The table below gives maximum zone-centre phonon frequency without LO shift and Debye temperature for 9 crystals of space group P2/m, all calculated with PET-OMat-S using UPET 0.3.1.

```
crystal     max. phonon at Γ, no LO shift (cm⁻¹)  elastic Debye temperature (K)
Al5Ni                                      377.7                          421.3
InAgAu2Sn4                                 159.4                           99.9
CoPdRu2Si8                                 373.6                          360.1
BaCaMg4Bi4                                 236.0                          193.1
LaAlInAu3                                  294.3                          198.1
HfW2N3                                     620.0                          322.8
Zn2PbN2                                    630.7                          304.6
BaCaMg4Sb4                                 256.1                          250.2
Y4Sc3AlN8                                  608.5                          657.6
```

Of all entries, Y4Sc3AlN8 has the highest Debye temperature, at 657.6 K, and InAgAu2Sn4 has the lowest, at 99.9 K. On the whole, Debye temperature rises with maximum zone-centre phonon frequency without LO shift in this table, with some exceptions. One case against the trend: for Zn2PbN2 the maximum zone-centre phonon frequency without LO shift is 630.7 cm⁻¹ and the Debye temperature is 304.6 K, for Al5Ni the maximum zone-centre phonon frequency without LO shift is 377.7 cm⁻¹ and the Debye temperature is 421.3 K. The higher maximum zone-centre phonon frequency without LO shift here comes with the lower Debye temperature. The 3 crystals that contain nitrogen have a mean Debye temperature of 428.3 K. The others average 253.8 K.